**Density, volume per atom and minimum direct gap of crystals that contain fluorine: calculated values**

Listed below are 13 crystals that contain fluorine together with their density, volume per atom and minimum direct gap. These quantities were computed with SCAN, and the calculations were run in VASP 6.6.1. The mean atomic mass follows from the formula of each compound and is included for reference, not as a calculated result.

```
crystal            structure  density (g/cm³)  mean atomic mass (u)  volume per atom (Å³)  minimum direct gap (eV)
KMgF3       cubic perovskite              3.2                  24.1                 12.39                    8.676
CsAlF4                 I-4m2              3.5                  39.3                 18.88                    7.613
RbZn2BO3F2               R32              3.7                  34.8                 15.81                    4.405
NaYF4                   R-3m              3.9                  31.3                 13.51                    7.556
SrClF                 P4/nmm              4.0                  47.4                 19.66                    6.494
InF3               ReO3 type              4.0                  43.0                 17.67                    5.325
LaScF6                  P2/m              4.2                  37.2                 14.71                    5.617
K2PtF6                 P-3m1              5.0                  43.0                 14.34                    3.238
CsCdF3      cubic perovskite              5.6                  60.5                 17.90                    5.211
CsZnF3      cubic perovskite              5.7                  51.1                 14.90                    5.217
Cs2PtF6                P-3m1              5.8                  63.9                 18.29                    3.359
LaLuF6                  P2/m              5.8                  53.5                 15.26                    7.547
HgF2                fluorite              9.3                  79.5                 14.22                    1.314
```

The highest density in the table belongs to HgF2, with 9.3 g/cm³. The lowest density is that of KMgF3, with 3.2 g/cm³. The table shows a tendency for the density to increase along with the mean atomic mass, such that crystals with a higher mean atomic mass mostly have a higher density.

CsAlF4 and NaYF4 do not follow the tendency. The mean atomic mass is 39.3 u for CsAlF4 and 31.3 u for NaYF4, so higher for CsAlF4, while the density of CsAlF4 (3.5 g/cm³) is lower than that of NaYF4 (3.9 g/cm³). Although the atoms of CsAlF4 are heavier, it is the less dense of the two, because they occupy more space: a volume per atom of 18.88 Å³ against 13.51 Å³ for NaYF4. Since density equals the mean atomic mass divided by the volume per atom, this larger volume accounts for the result.